We ran r2SCAN calculations in VASP on 13 oxygen interstitials and collected their maximum shift of a host atom, defect formation energy and gap between filled and empty levels in the table below.

```
crystal,crystal structure,defect,max. shift of a host atom (Å),defect formation energy (eV),gap between filled and empty levels (eV)
Ta2O5,C2/c,"O interstitial, cell of 29 atoms",0.72,6.20,3.3
Al2Ga3As4P,R3m,"O interstitial, cell of 31 atoms",0.49,-2.34,1.5
ZnHgS2,R3m,"O interstitial, cell of 29 atoms",0.59,-0.29,0.9
MgSb2O6,P4_2/mnm,"O interstitial, cell of 37 atoms",0.73,2.41,2.2
Pb2TeS,R-3m,"O interstitial, cell of 29 atoms",0.63,-0.43,0.7
AlGaIn2O6,Cm,"O interstitial, cell of 31 atoms",0.80,1.40,2.3
ZnCO3,R-3c,"O interstitial, cell of 41 atoms",0.73,3.15,4.1
Al5As3P2,R3m,"O interstitial, cell of 41 atoms",0.39,-2.09,1.6
NbAlO4,I-4m2,"O interstitial, cell of 31 atoms",0.22,1.30,2.0
LuNiSb,half-Heusler,"O interstitial, cell of 25 atoms",0.48,-1.48,0.3
Na3Sb,P6_3/mmc,"O interstitial, cell of 25 atoms",1.14,-2.21,0.9
Y2TaNbO8,C2,"O interstitial, cell of 25 atoms",0.59,1.51,3.8
Si3GeO8,C2,"O interstitial, cell of 25 atoms",0.81,2.04,4.7
```

The defect formation energy and the gap between filled and empty levels mostly rise together here, with a few crystals out of step. An exception to watch for is the O interstitial in Ta2O5. Its defect formation energy of 6.20 eV is above the 2.04 eV of the O interstitial in Si3GeO8, and still its gap between filled and empty levels (3.3 eV) is smaller than that of the O interstitial in Si3GeO8 (4.7 eV).

No crystal in the table has a gap between filled and empty levels above that of the O interstitial in Si3GeO8 (4.7 eV) or below that of the O interstitial in LuNiSb (0.3 eV). For the 7 entries that contain oxygen, the mean gap between filled and empty levels comes to 3.2 eV. For all other entries it is 1.0 eV. Defects are neutral throughout, and each energy is for atoms exchanged with the pure elements.